### Films that contain germanium and their work function and density of states near the Fermi level

Here we look at 14 films that contain germanium. For each one, LDA calculations in VASP gave the work function and density of states near the Fermi level shown in the table. The structures used here come from an earlier relaxation with PBEsol, a different method.

```
crystal	crystal structure	film	work function (eV)	DOS within 0.2 eV of the Fermi level (states/eV per atom)
Si3GeSn2C4(11-20)	R3m	6.8 Å	4.7	0.180
PdPtGe2(010)	P2_1/m	3.6 Å	5.1	0.391
CaZn2Ge2(100)	P4/nmm	6.3 Å	4.4	0.427
SrNi2GeAs(101)	–	8 Å, Ge at the surface	4.6	0.450
Ni3Pd5Pt2Ge10(100)	–	9 Å, Pt at the surface	5.0	0.456
Si3GeSn6Pb2(010)	–	8 Å, Pb at the surface	4.3	0.466
NiPdGe2(100)	–	9 Å, Ni at the surface	4.9	0.491
NiPtSiGe(010)	P2_1/m	7.1 Å	5.0	0.535
Ir3Ge2Pb(001)	–	9 Å, Pb at the surface	4.5	0.586
WGe2(110)	I4/mmm	7.0 Å	4.7	0.640
Ti2Si3Ge(100)	C2	6.3 Å	4.5	0.670
TiVSi2Ge2(100)	C2	6.3 Å	4.5	0.707
Cu2GeSe4(101)	I-42m	4.8 Å	5.9	0.892
TiSiGe(001)	C2/c	6.5 Å	4.2	0.971
```

The density of states near the Fermi level ranges from 0.180 states/eV per atom for Si3GeSn2C4(11-20) up to 0.971 states/eV per atom for TiSiGe(001). There is no clear tendency between work function and density of states near the Fermi level among these crystals. Averaged over the 3 crystals that contain titanium, the density of states near the Fermi level is 0.783 states/eV per atom. The remaining crystals average 0.501 states/eV per atom.